Crystals of three elements: minimum direct gaps

In GPAW, with HSE06@PBE, the minimum direct gaps were calculated for 12 crystals of three elements, and the table reports the results. Before these calculations, all structures were relaxed with PBEsol. Unlike the other columns, the mean atomic mass comes from the formula rather than from the calculations.

| crystal | minimum direct gap (eV) | mean atomic mass (u) |
|---|---|---|
| Al2Ga3Sb5 (Imm2) | 1.185 | 87 |
| PtPb4O6 (R-3c) | 1.335 | 102 |
| NaSbTe2 (R-3m) | 1.492 | 100 |
| Ge2SnN4 (R3m) | 2.156 | 46 |
| MgCdSe2 (P-4m2) | 2.378 | 74 |
| Ca2PI (R-3m) | 2.772 | 60 |
| Zn2Ga2O5 (P6_3/mmc) | 3.019 | 39 |
| Ga2CdO4 (I-4) | 3.438 | 45 |
| Al3InN4 (P6_3mc) | 3.905 | 31 |
| AlGaO3 (R3m) | 4.684 | 29 |
| Li2MoO4 (spinel) | 5.824 | 25 |
| KClO3 (P2_1/m) | 7.201 | 25 |

Where the minimum direct gap is larger, the mean atomic mass is usually lower. An exception is PtPb4O6 against Al2Ga3Sb5: PtPb4O6 has the larger minimum direct gap of the two (1.335 eV against 1.185 eV), yet its mean atomic mass of 102 u is higher than that of Al2Ga3Sb5 (87 u).

Averaged over the 6 crystals that contain oxygen, the minimum direct gap comes to 4.250 eV. For the others the mean is 2.315 eV. At 7.201 eV, the minimum direct gap of KClO3 is the largest in the set. That of Al2Ga3Sb5, 1.185 eV, is the smallest.